Computed electronic permittivity, mean nearest-neighbour distance and static permittivity of crystals that contain tellurium

Here 7 crystals that contain tellurium appear with their electronic permittivity, mean nearest-neighbour distance and static permittivity, each computed with r2SCAN using the unnamed code. Whether every one of these crystals can be made remains open, since calculations of this kind do not show it. Some exist only on paper.

```
crystal             electronic relative permittivity  mean nearest-neighbour distance (Å)  static relative permittivity
Zn2BeTe3 (Imm2)                                  7.5                                2.518                           9.8
ZnBeCdTe3 (Cc)                                   7.5                                2.550                          10.2
Be2Cd2Te3Se (C2)                                 7.1                                2.446                          10.1
BeTe (zinc blende)                               6.9                                2.450                           8.2
Mg2AlCuTe4 (I-42m)                               6.5                                2.666                           8.5
La4TeSO4 (Cmmm)                                  5.7                                2.596                          39.3
Sr2TeS (P4/mmm)                                  4.8                                3.206                          17.3
```

- Sr2TeS has the largest mean nearest-neighbour distance in the table, 3.206 Å, and Be2Cd2Te3Se the smallest, 2.446 Å.
- Crystals with a higher electronic permittivity mostly have a smaller mean nearest-neighbour distance.
- Compare ZnBeCdTe3 with BeTe: ZnBeCdTe3 has the higher electronic permittivity (7.5 versus 6.9) but the larger mean nearest-neighbour distance (2.550 Å versus 2.450 Å).